We compute the formation energy, lattice parameter b, volume per atom and density of 8 crystals of space group Pm that contain tellurium with PBE+D3(BJ), using VASP, and collect the results in the table.

```
crystal        formation energy (eV/atom)  b (Å)  volume per atom (Å³)  density (g/cm³)
Zr4Te2Se5S                          -1.13   3.70                  25.2              5.8
Hf4Te2Se5S                          -1.08   3.65                  25.0              7.7
Ti4Te2Se5S                          -0.93   3.49                  21.9              5.5
WMo3Te2Se6                          -0.52   3.33                  20.9              7.9
Ga2In6Te3Se5                        -0.38   4.07                  30.3              5.5
LiInBi7SbTe14                       -0.27   4.36                  32.0              7.5
Re4Te3SeS4                          -0.22   3.11                  20.1              9.2
Re2WMoTe8                           -0.07   3.42                  24.4              9.5
```

Crystals with a larger lattice parameter b mostly have a larger volume per atom as well. One exception involves Ti4Te2Se5S and Re2WMoTe8. The lattice parameter b of Ti4Te2Se5S is larger (3.49 Å against 3.42 Å), but its volume per atom is smaller (21.9 Å³ against 24.4 Å³).

Going down the group in Ti4Te2Se5S 21.9 Å³, Zr4Te2Se5S 25.2 Å³, Hf4Te2Se5S 25.0 Å³, the volume per atom does not move in one direction only. The volume per atom ranges from 20.1 Å³ for Re4Te3SeS4 to 32.0 Å³ for LiInBi7SbTe14.